PBEsol calculations performed in VASP provide the bulk modulus and longitudinal speed of sound of the 13 crystals that contain iodine collected here.

| crystal | bulk modulus (GPa) | longitudinal speed of sound (km/s) |
|---|---|---|
| CsRbPtI6 (F-43m) | 11.87 | 1.9 |
| RbKPtI6 (F-43m) | 13.34 | 2.0 |
| K2PtIBr3 (Amm2) | 11.57 | 2.1 |
| Cs2TeICl5 (I4mm) | 10.54 | 2.2 |
| RbI (rock salt) | 11.07 | 2.2 |
| Cs4I3Br (Im-3m) | 13.28 | 2.3 |
| CsPbI3 (cubic perovskite) | 17.41 | 2.3 |
| K2HI (P4/mmm) | 12.49 | 3.1 |
| Na2HI (P4/mmm) | 17.49 | 3.4 |
| Li2IBr (P4/mmm) | 25.11 | 3.4 |
| MgScSe2I (I-4m2) | 43.87 | 3.9 |
| Li2HI (P4/mmm) | 23.38 | 3.9 |
| Li6IBrCl4 (Cmmm) | 29.81 | 4.3 |

- Li6IBrCl4 and CsRbPtI6 mark the two ends of the longitudinal speed of sound range, at 4.3 km/s and 1.9 km/s respectively.
- Bulk modulus and longitudinal speed of sound are positively correlated in this set: crystals whose bulk modulus is higher mostly have a higher longitudinal speed of sound.
- Compared with Cs2TeICl5, CsRbPtI6 combines a higher bulk modulus (11.87 GPa versus 10.54 GPa) with a lower longitudinal speed of sound (1.9 km/s versus 2.2 km/s), contrary to the tendency stated above.
- The comparison of RbKPtI6 with RbI also departs from the trend. Although the bulk modulus of RbKPtI6 is higher (13.34 GPa compared with 11.07 GPa), its longitudinal speed of sound of 2.0 km/s is lower than the 2.2 km/s found for RbI.
- Although the bulk modulus of CsPbI3, 17.41 GPa, is almost equal to that of Na2HI, 17.49 GPa, their longitudinal speeds of sound differ clearly, at 2.3 km/s and 3.4 km/s.